### Defect formation energy, maximum shift of a host atom and outward shift of the neighbours of nitrogen vacancies

The table below gives the defect formation energy, maximum shift of a host atom and outward shift of the neighbours of 9 nitrogen vacancies. All values come from SevenNet-l3i5+D3(BJ) calculations carried out in SevenNet.

```
crystal    crystal structure                                                                                        defect  defect formation energy (eV)  max. shift of a host atom (Å)  mean outward shift of neighbours (Å)
SiGeSnN4                  Cc                                                     N vacancy (site 2 of 4), cell of 27 atoms                           1.7                          0.452                                  -0.1
SiGe5N8                   Pm                                                     N vacancy (site 2 of 8), cell of 27 atoms                           1.9                          0.276                                  -0.2
Mg2GeSnN4                 Pc                                                     N vacancy (site 2 of 4), cell of 31 atoms                           2.7                          0.309                                   0.0
Si5GeN8                   Pm                                                     N vacancy (site 7 of 8), cell of 27 atoms                           2.8                          0.203                                  -0.1
ZrTiN2O                   Cc                                                     N vacancy (site 2 of 2), cell of 29 atoms                           3.2                          0.212                                   0.1
GaAlN2                P4/mmm  N vacancy (next to 4 Al and 2 Ga), +0.8% biaxial strain in the (001) plane, cell of 31 atoms                           4.0                          0.763                                   0.0
Hf3Si3N8                  R3                                                    N vacancy (next to 2 Si), cell of 27 atoms                           4.4                          0.223                                  -0.1
Al6GaInN8                 Pm                                                     N vacancy (site 1 of 8), cell of 31 atoms                           4.7                          0.489                                  -0.1
Al5GaN6                 P31m                                                     N vacancy (site 3 of 3), cell of 35 atoms                           5.8                          0.402                                  -0.1
```

The defect formation energy does not follow the maximum shift of a host atom in any evident way here. Among these crystals, the N vacancy in GaAlN2 has the largest maximum shift of a host atom, 0.763 Å, and the N vacancy in Si5GeN8 the smallest, 0.203 Å. Each defect is neutral, and its energy counts atoms as exchanged with the pure elements.